The band gaps given here for 11 crystals of space group R-3m that contain selenium are calculated values, obtained with G0W0@PBE in VASP. Before the present calculations, all structures had been relaxed using PBEsol. The mean atomic mass listed in the table is obtained from the formula alone.

```
crystal  mean atomic mass (u)  band gap (eV)
NaYSe2                  67.46          3.048
Pb2TeSe                155.24          0.860
NaInSe2                 73.94          1.902
Mg2SeS                  39.91          3.272
SrMgSe2                 67.47          3.451
Li4SeS                  23.13          4.541
LiYSe2                  63.45          2.522
Ge2TeSe                 87.96          0.192
LiInSe2                 69.93          1.571
LiSbSe2                 71.66          0.996
Pb2SeS                 131.36          0.633
```

In most cases, the mean atomic mass is lower where the band gap is larger. The tendency is not followed by Pb2TeSe and Ge2TeSe. Although the band gap of Pb2TeSe is larger (0.860 eV against 0.192 eV), its mean atomic mass is higher than that of Ge2TeSe (155.24 u against 87.96 u). A similar exception is presented by SrMgSe2 in comparison with LiYSe2. Although a larger band gap is computed for SrMgSe2 (3.451 eV, against 2.522 eV for LiYSe2), a mean atomic mass of 67.47 u is obtained, which is higher than the value of 63.45 u for LiYSe2. With 4.541 eV, the band gap of Li4SeS is the largest in the table. That of Ge2TeSe, 0.192 eV, is the smallest.